# Minimum optical phonon frequency and Young's modulus of crystals of space group Cm that contain selenium

This section reports the minimum optical phonon frequency and Young's modulus of 10 crystals of space group Cm that contain selenium. The values were computed at the SevenNet-0 level using SevenNet.

```
crystal	min. optical phonon at Γ (cm⁻¹)	Young's modulus (GPa)
Cd4TeSeS2	35	33.03
Mg4TeSe3	50	40.82
Hf2Sn2SeS7	43	44.53
Mg5Se2S3	72	52.02
Ge3SnTe3Se	47	39.70
Cd7HgSe8	27	32.81
Al2Se2S	47	44.53
Zn5Cd3Se3S5	36	54.00
Hg2SeS	17	29.32
Hg5Te3Se2	15	22.43
```

- The table shows a tendency for the minimum optical phonon frequency to grow as the Young's modulus grows.
- The tendency does not hold for Zn5Cd3Se3S5 and Mg4TeSe3. Of the two, Zn5Cd3Se3S5 has the higher Young's modulus, at 54.00 GPa compared with 40.82 GPa. Its minimum optical phonon frequency, however, is lower: 36 cm⁻¹ compared with 50 cm⁻¹.
- The Young's modulus ranges from 22.43 GPa for Hg5Te3Se2 to 54.00 GPa for Zn5Cd3Se3S5.